**Calculated values of density of states near the Fermi level and Fermi velocity for crystals of two elements**

Calculations with SCAN in GPAW 26.7.0 gave the density of states near the Fermi level and Fermi velocity of 15 crystals of two elements, which are listed in the table. The mean atomic mass column followed directly from each formula and was not calculated.

```
crystal            DOS within 0.2 eV of the Fermi level (states/eV per atom)  mean atomic mass (u)  mean Fermi velocity (×10⁵ m/s)
PdSb (NiAs type)                                                       0.432                 114.1                             8.0
WMo (R-3m)                                                             0.677                 139.9                             7.5
InNi (CsCl type)                                                       0.433                  86.8                             7.9
IrRu (P-3m1)                                                           0.781                 146.6                             5.7
AlRu (CsCl type)                                                       0.744                  64.0                             5.9
TaSi (I-4m2)                                                           0.471                 104.5                             6.9
CoSi2 (fluorite)                                                       0.320                  38.4                             8.0
NiHg (CsCl type)                                                       0.568                 129.6                             5.8
GaNi (CsCl type)                                                       0.415                  64.2                             7.1
TiAu (CsCl type)                                                       0.674                 122.4                             3.9
HfV (CsCl type)                                                        0.537                 114.7                             4.8
SiPb2 (fluorite)                                                       0.467                 147.5                             8.0
YAl3 (Cu3Au type)                                                      0.292                  42.5                             8.4
Ba3Sb (Fm-3m)                                                          1.409                 133.4                             3.6
RhRu (R-3m)                                                            0.947                 102.0                             6.6
```

In general, the Fermi velocity was lower where the density of states near the Fermi level was higher. RhRu (density of states near the Fermi level 0.947 states/eV per atom, Fermi velocity 6.6 ×10⁵ m/s) and TiAu (density of states near the Fermi level 0.674 states/eV per atom, Fermi velocity 3.9 ×10⁵ m/s) did not fit: the crystal with the higher density of states near the Fermi level had the higher Fermi velocity. WMo and HfV formed a further exception. WMo had the higher density of states near the Fermi level (0.677 states/eV per atom against 0.537 states/eV per atom), yet its Fermi velocity was higher (7.5 ×10⁵ m/s against 4.8 ×10⁵ m/s). The Fermi velocity was highest for YAl3, with 8.4 ×10⁵ m/s, and lowest for Ba3Sb, with 3.6 ×10⁵ m/s. WMo and TiAu had nearly the same density of states near the Fermi level (0.677 states/eV per atom and 0.674 states/eV per atom) but clearly different Fermi velocities (7.5 ×10⁵ m/s and 3.9 ×10⁵ m/s).